The bulk modulus and elastic constant C11 of 12 elemental crystals are shown below. They were computed with UPET at the PET-OMAD-S level.

```
crystal        bulk modulus (GPa)  C11 (GPa)
Si (Pm-3m)                   99.3        241
P (R-3m)                     70.9        207
Ti (P6/mmm)                 101.9        192
Al (fcc)                     81.6        122
Sn (Pm-3m)                   49.5        120
Sn (P6/mmm)                  55.1        108
Se (Pm-3m)                   76.1        107
Sb (P6/mmm)                  64.7         96
Sn (I4_1/amd)                54.1         67
Bi (bcc)                     58.1         60
Te (P3_221)                  32.5         50
K (fcc)                       3.2          4
```

The elastic constant C11 ranges from 4 GPa for K to 241 GPa for Si. The bulk modulus and the elastic constant C11 tend to rise together. A higher bulk modulus usually goes with a higher elastic constant C11. The tendency does not hold for Sb and Sn (Pm-3m). The bulk modulus of Sb is higher: 64.7 GPa against 49.5 GPa. But its elastic constant C11 is lower: 96 GPa against 120 GPa.